# Table of Poisson's ratio, density, transverse speed of sound and lattice parameter a for crystals of space group R32 that contain nitrogen

The table lists 6 crystals of space group R32 that contain nitrogen with their Poisson's ratio, density, transverse speed of sound and lattice parameter a. We calculate all values with MACE-MPA-0 in MACE 0.3.16.

| crystal | Poisson's ratio | density (g/cm³) | transverse speed of sound (km/s) | a (Å) |
|---|---|---|---|---|
| Sc5BN6 | 0.3485 | 3.50 | 3.86 | 6.04 |
| Ta3C2N | 0.3583 | 14.07 | 2.64 | 5.25 |
| Ta2NbN3 | 0.3147 | 12.60 | 3.70 | 5.15 |
| Ta2MoN3 | 0.3365 | 13.03 | 3.32 | 5.08 |
| TaMo2N3 | 0.3189 | 11.18 | 3.85 | 4.97 |
| CrMo2N3 | 0.3002 | 8.40 | 4.41 | 4.84 |

Crystals with a higher density mostly have a lower transverse speed of sound. An exception is CrMo2N3 against Sc5BN6: CrMo2N3 has the higher density of the two (8.40 g/cm³ against 3.50 g/cm³), yet its transverse speed of sound of 4.41 km/s is higher than that of Sc5BN6 (3.86 km/s). Ta3C2N shows the lowest transverse speed of sound, 2.64 km/s. CrMo2N3 shows the highest, 4.41 km/s.